For this report, the density and band gap of 11 crystals that contain hydrogen were calculated with PBEsol using VASP 6.6.1, and the results are collected in the following table.

| crystal | structure | density (g/cm³) | band gap (eV) |
|---|---|---|---|
| MgB2H8 | P4_2nm | 0.98 | 5.098 |
| Na2HCl | P4/mmm | 1.77 | 3.225 |
| KNa3H4S4 | P1 | 1.41 | 3.003 |
| CaH2 | rutile | 1.53 | 2.546 |
| NaAgH2O2 | Pm | 4.36 | 0.000 |
| CrH2 | fluorite | 5.42 | 0.000 |
| La2CeH9 | P-3m1 | 5.83 | 0.000 |
| CuPb2H6 | I4/mmm | 8.50 | 0.000 |
| La2H2C | I-4m2 | 3.85 | 0.000 |
| LiMgH2 | P4/mmm | 1.18 | 0.000 |
| Hf2Te2H3F | Fmmm | 6.16 | 0.000 |

Of all the crystals in the table, CuPb2H6 has the highest density at 8.50 g/cm³, while MgB2H8 has the lowest density at 0.98 g/cm³. In most cases, the crystals with a higher density are the ones whose band gap is smaller, so the two properties tend to change in opposite directions. An example that breaks the trend is Na2HCl, whose density of 1.77 g/cm³ is higher than the 1.18 g/cm³ of LiMgH2, but whose band gap of 3.225 eV is larger than the 0.000 eV of LiMgH2. Compared with measurements, band gaps obtained with PBEsol are generally too small. These calculations cannot tell whether every one of these crystals can be produced, and some of them are known only as hypothetical structures.